# Point defects in crystals that contain oxygen: maximum atomic spin moment and gap between filled and empty levels

VASP calculations with HSE06 give the maximum atomic spin moment and gap between filled and empty levels of the 10 point defects in crystals that contain oxygen listed here. Before these calculations, each structure was relaxed with r2SCAN.

| crystal | crystal structure | defect | max. spin moment of an atom (μB) | gap between filled and empty levels (eV) |
|---|---|---|---|---|
| MgMnTeO6 | P312 | O vacancy, cell of 26 atoms | 3.291 | 1.64 |
| BiFeO3 | R3c | Li-doped, cell of 40 atoms | 4.123 | 0.00 |
| AlAgO2 | R-3m | Hg-doped, cell of 28 atoms | 0.127 | 0.00 |
| Li3AlGa2O6 | C2/m | Ni-doped, cell of 48 atoms | 0.943 | 1.98 |
| WO3 | P6/mmm | 16.7% Mn | 2.822 | 0.24 |
| SiO2 | P3_221 | 16.7% Au | 0.292 | 1.32 |
| Ta2O5 | Cmmm | 8.33% Pd | 0.361 | 0.21 |
| BSbO4 | I-4 | B vacancy, cell of 23 atoms | 0.615 | 0.94 |
| HfO2 | Pca2_1 | 25% Y | 0.329 | 0.00 |
| YAlO3 | Pnma | 4.17% P | 0.332 | 1.85 |

Sorting by maximum atomic spin moment reveals no consistent pattern in the gap between filled and empty levels. HfO2 with 25% Y and YAlO3 with 4.17% P match closely in maximum atomic spin moment, at 0.329 μB and 0.332 μB, yet their gaps between filled and empty levels are 0.00 eV and 1.85 eV.